## Crystals of space group P6/mmm that contain boron: density and volume per atom

For 10 crystals of space group P6/mmm that contain boron we calculated density and volume per atom with MACE-MPA-0, using MACE 0.3.16, and collected the results in the table. Unlike the other columns, the mean atomic mass comes from the formula and was not calculated.

| crystal | mean atomic mass (u) | density (g/cm³) | volume per atom (Å³) |
|---|---|---|---|
| TiB2 | 23.2 | 4.5 | 8.546 |
| YSc3B8 | 25.9 | 4.1 | 10.470 |
| TaMo2B6 | 48.6 | 9.0 | 8.963 |
| CeYNi6B4 | 52.0 | 7.5 | 11.445 |
| LaNi3B2 | 56.1 | 7.7 | 12.043 |
| LuB2 | 65.5 | 9.8 | 11.151 |
| YRu3B2 | 69.0 | 8.6 | 13.348 |
| LuCo4B | 70.3 | 9.6 | 12.098 |
| LuRu3B2 | 83.3 | 10.5 | 13.136 |
| LaPt3B | 147.0 | 14.2 | 17.213 |

- Crystals with a larger volume per atom mostly have a higher mean atomic mass as well.
- The tendency does not hold for YSc3B8 and TaMo2B6. The volume per atom of YSc3B8 is larger, at 10.470 Å³ against 8.963 Å³, but its mean atomic mass is lower: 25.9 u against 48.6 u.
- The largest volume per atom in the table belongs to LaPt3B, at 17.213 Å³. At the other end is TiB2, with 8.546 Å³.